# Gap between filled and empty levels and maximum atomic spin moment across point defects in crystals that contain oxygen

Each row holds one of 16 point defects in crystals that contain oxygen, with its gap between filled and empty levels and maximum atomic spin moment as calculated by PBEsol in CP2K. We take the crystal structures from relaxations carried out with r2SCAN.

```
crystal    crystal structure                                            defect  gap between filled and empty levels (eV)  max. spin moment of an atom (μB)
PbTiO3                  P4mm                        Te-doped, cell of 40 atoms                                     0.000                              0.30
Y2TaNbO8                  C2  Nb-on-Y antisite (site 2 of 2), cell of 24 atoms                                     0.000                              1.77
LaNbO4                I4_1/a                                          12.5% Hf                                     0.000                              0.12
Ba2ZnWO6               Fm-3m                W-on-Zn antisite, cell of 40 atoms                                     0.000                              1.39
ZrTiO4                  P2/c                         Y-doped, cell of 24 atoms                                     0.000                              0.11
BaZrO3      cubic perovskite                        As-doped, cell of 40 atoms                                     0.050                              0.80
SiCO4                 I4_1md                                          12.5% Ga                                     0.088                              0.46
GeO2                P4_2/mnm                        Rh-doped, cell of 48 atoms                                     0.095                              0.56
Na2SO4                  Fddd                        Cd-doped, cell of 28 atoms                                     0.126                              0.83
ZrHfO4                    Pc                                           12.5% N                                     0.130                              0.76
Zr2HfTiO8              I-42m                         H-doped, cell of 24 atoms                                     0.141                              0.98
MgV2O6                  C2/m         O vacancy (3-fold site), cell of 26 atoms                                     0.177                              1.73
Sc3GaO6                  R-3                        Pb-doped, cell of 40 atoms                                     0.266                              0.49
Ga2O3                   R-3c                                           16.7% N                                     0.341                              0.84
LiNbO3                   R3c                         P-doped, cell of 40 atoms                                     0.443                              0.77
K2CO3                   C2/c                 Cu interstitial, cell of 37 atoms                                     0.582                              0.64
```

The maximum atomic spin moment ranges from 0.11 μB for Y-doped ZrTiO4 to 1.77 μB for the Nb-on-Y antisite in Y2TaNbO8. The maximum atomic spin moment and the gap between filled and empty levels show no clear relation in this table. Nearly equal maximum atomic spin moments (0.76 μB for ZrHfO4 with 12.5% N, 0.77 μB for P-doped LiNbO3) go with clearly different gaps between filled and empty levels (0.130 eV and 0.443 eV).